Listed here are 7 crystals of space group P3 with their volume per atom and shear modulus, calculated at the MACE-MPA-0 level using MACE 0.3.16. These calculations say nothing about whether every crystal listed can be made, and some exist only on paper.

<table>
<tr><th>crystal</th><th>volume per atom (Å³)</th><th>shear modulus (GPa)</th></tr>
<tr><td>LaYBr3Cl3</td><td>29.06</td><td>8</td></tr>
<tr><td>Ta3NbV2N6</td><td>10.74</td><td>99</td></tr>
<tr><td>MgZn4CdO6</td><td>13.02</td><td>34</td></tr>
<tr><td>Zr2HfW3N6</td><td>11.64</td><td>56</td></tr>
<tr><td>Pd6SiGe2</td><td>15.20</td><td>42</td></tr>
<tr><td>Ta2Nb3VN6</td><td>11.12</td><td>82</td></tr>
<tr><td>Ta4NbVN6</td><td>10.91</td><td>81</td></tr>
</table>

The table shows a general trend of smaller volumes per atom in crystals with higher shear moduli. Pd6SiGe2 does not fit this tendency: its shear modulus is higher than that of MgZn4CdO6 (42 GPa against 34 GPa), yet its volume per atom is larger (15.20 Å³ against 13.02 Å³). Of the crystals in the table, 3 contain niobium. Their mean shear modulus is 87 GPa, compared with 35 GPa for the remaining ones.